Films with (001) faces, computed band gap and electron affinity

Calculated band gap and electron affinity for 8 films with (001) faces follow. Method: SCAN, program: GPAW 26.7.0. These calculations start from structures relaxed with PBEsol.

| crystal | crystal structure | film | band gap (eV) | electron affinity (eV) |
|---|---|---|---|---|
| CsCl(001) | rock salt | 13.8 Å | 5.4 | 0.7 |
| CsSi(001) | Cmcm | 7.8 Å | 0.4 | 1.9 |
| YN(001) | rock salt | 7.3 Å | 0.7 | 2.6 |
| CsTlCl2(001) | – | 14 Å, Tl at the surface | 3.8 | 2.7 |
| ZrO2(001) | – | 8 Å, O at the surface | 4.3 | 3.2 |
| TiO2(001) | – | 7 Å, O at the surface | 2.0 | 4.5 |
| Zr3Se2O4(001) | – | 8 Å, Se at the surface | 1.1 | 5.1 |
| Ti3Se2O4(001) | – | 7 Å, Se at the surface | 0.8 | 5.6 |

The largest electron affinity in the table belongs to Ti3Se2O4(001) (5.6 eV), the smallest to CsCl(001) (0.7 eV). Within these crystals, electron affinity says little about band gap. Mean electron affinity: 4.6 eV for the 4 crystals that contain oxygen, 2.0 eV for the rest.